**Calculated band gaps for a set of crystals that contain magnesium**

Here are the calculated band gaps for 14 crystals that contain magnesium, obtained with HSE06@PBE in GPAW. The crystal structures had been relaxed with PBE before these calculations. The mean atomic mass column comes from the formula, not from the calculations.

| crystal | mean atomic mass (u) | band gap (eV) |
|---|---|---|
| CaMgF4 (Pmn2_1) | 23 | 8.6 |
| Mg3Zn3Se5S (Cm) | 58 | 2.6 |
| MgZn5Se3S3 (P3m1) | 57 | 2.4 |
| Mg3ZnO4 (P2_1/m) | 25 | 5.0 |
| MgCd4Te5 (Imm2) | 111 | 1.6 |
| Mg2Zn2TeSe3 (Fmm2) | 68 | 2.4 |
| K6MgTe4 (P6_3mc) | 70 | 2.6 |
| Mg2ZnHgTe4 (I-4) | 103 | 1.9 |
| MgZnGe2O6 (R3) | 33 | 4.5 |
| Mg2SnO4 (spinel) | 33 | 3.5 |
| Mg2ZnTe2S (P3m1) | 67 | 1.3 |
| MgZnCd2Te4 (Aem2) | 103 | 1.8 |
| MgNb2Pb3O9 (P-3m1) | 65 | 4.1 |
| Mg6ZnCdO8 (P4/mmm) | 28 | 2.7 |

In most cases, the crystal with the higher mean atomic mass has the smaller band gap. Compare Mg2ZnHgTe4 with Mg2ZnTe2S: mean atomic mass 103 u against 67 u, band gap 1.9 eV against 1.3 eV. The mean atomic mass of Mg2ZnHgTe4 is higher, and still its band gap is larger. CaMgF4 has the largest band gap in the table (8.6 eV). The smallest band gap belongs to Mg2ZnTe2S (1.3 eV).